### Table of crystals that contain tellurium with their mean nearest-neighbour distance, minimum optical phonon frequency and basal-plane product of resistivity and mean free path

Each row of the table belongs to one of 10 crystals that contain tellurium and shows its mean nearest-neighbour distance, minimum optical phonon frequency and basal-plane product of resistivity and mean free path, as the unnamed code calculates them with PBEsol.

```json
[
  {"crystal": "CoTe", "structure": "NiAs type", "mean nearest-neighbour distance (Å)": 2.5765, "min. optical phonon at Γ (cm⁻¹)": 104.42, "basal-plane product of resistivity and mean free path (×10⁻¹⁶ Ω m²)": 10.25},
  {"crystal": "PdTe", "structure": "NiAs type", "mean nearest-neighbour distance (Å)": 2.7808, "min. optical phonon at Γ (cm⁻¹)": 77.96, "basal-plane product of resistivity and mean free path (×10⁻¹⁶ Ω m²)": 11.66},
  {"crystal": "YTe", "structure": "WC type", "mean nearest-neighbour distance (Å)": 3.0739, "min. optical phonon at Γ (cm⁻¹)": 161.29, "basal-plane product of resistivity and mean free path (×10⁻¹⁶ Ω m²)": 11.92},
  {"crystal": "PdPtTe4", "structure": "P-3m1", "mean nearest-neighbour distance (Å)": 2.6953, "min. optical phonon at Γ (cm⁻¹)": 41.33, "basal-plane product of resistivity and mean free path (×10⁻¹⁶ Ω m²)": 13.41},
  {"crystal": "Sc2TeSe", "structure": "R-3m", "mean nearest-neighbour distance (Å)": 2.7333, "min. optical phonon at Γ (cm⁻¹)": 123.10, "basal-plane product of resistivity and mean free path (×10⁻¹⁶ Ω m²)": 16.27},
  {"crystal": "PtTe", "structure": "WC type", "mean nearest-neighbour distance (Å)": 2.8041, "min. optical phonon at Γ (cm⁻¹)": 56.79, "basal-plane product of resistivity and mean free path (×10⁻¹⁶ Ω m²)": 17.90},
  {"crystal": "ScTe", "structure": "NiAs type", "mean nearest-neighbour distance (Å)": 2.9080, "min. optical phonon at Γ (cm⁻¹)": 120.06, "basal-plane product of resistivity and mean free path (×10⁻¹⁶ Ω m²)": 21.82},
  {"crystal": "ZrTe", "structure": "NiAs type", "mean nearest-neighbour distance (Å)": 2.8976, "min. optical phonon at Γ (cm⁻¹)": 129.05, "basal-plane product of resistivity and mean free path (×10⁻¹⁶ Ω m²)": 35.80},
  {"crystal": "Sc2GeTe", "structure": "R-3m", "mean nearest-neighbour distance (Å)": 2.7661, "min. optical phonon at Γ (cm⁻¹)": 127.02, "basal-plane product of resistivity and mean free path (×10⁻¹⁶ Ω m²)": 37.12},
  {"crystal": "InAuTe2", "structure": "R3m", "mean nearest-neighbour distance (Å)": 2.7464, "min. optical phonon at Γ (cm⁻¹)": 23.78, "basal-plane product of resistivity and mean free path (×10⁻¹⁶ Ω m²)": 58.52}
]
```

Across the table, the mean nearest-neighbour distance and the basal-plane product of resistivity and mean free path vary without any evident connection. The smallest basal-plane product of resistivity and mean free path belongs to CoTe (10.25 ×10⁻¹⁶ Ω m²), the largest basal-plane product of resistivity and mean free path to InAuTe2 (58.52 ×10⁻¹⁶ Ω m²).